Calculations with PET-OMat-S in UPET gave change in volume per atom and distance to the site's neighbours for 9 point defects in crystals that contain tungsten, as tabulated below.

| crystal | crystal structure | defect | change in volume (%) | mean distance to neighbours (Å) |
|---|---|---|---|---|
| ZrWC | P3m1 | Mn-doped, cell of 27 atoms | −2.29 | 2.1079 |
| WP2 | Cmc2_1 | 12.5% C | −5.10 | 1.8760 |
| TaWMo | I4mm | Zr-doped, cell of 27 atoms | 0.65 | 3.0051 |
| WO3 | ReO3 type | 4.17% N | 0.41 | 1.9121 |
| WSi2 | P6_222 | Pt-doped, cell of 27 atoms | 1.63 | 2.6608 |
| TiTaW2 | P2/m | 25% Bi | 6.18 | 3.0490 |
| WMoN2 | Pmm2 | Nb-doped, cell of 32 atoms | 0.44 | 2.2239 |
| Li2CuW2O8 | P-1 | 6.25% N | −0.03 | 1.9530 |
| WMo7N8 | P-6m2 | 12.5% B | 1.41 | 2.2339 |

Change in volume per atom generally follows distance to the site's neighbours: crystals whose distance to the site's neighbours is larger mostly have a larger change in volume per atom. The tendency does not hold for Mn-doped ZrWC and WO3 with 4.17% N. With distance to the site's neighbours values of 2.1079 Å and 1.9121 Å, the change in volume per atom of Mn-doped ZrWC is smaller: −2.29 % against 0.41 %. Distance to the site's neighbours is largest for TiTaW2 with 25% Bi (3.0490 Å) and smallest for WP2 with 12.5% C (1.8760 Å).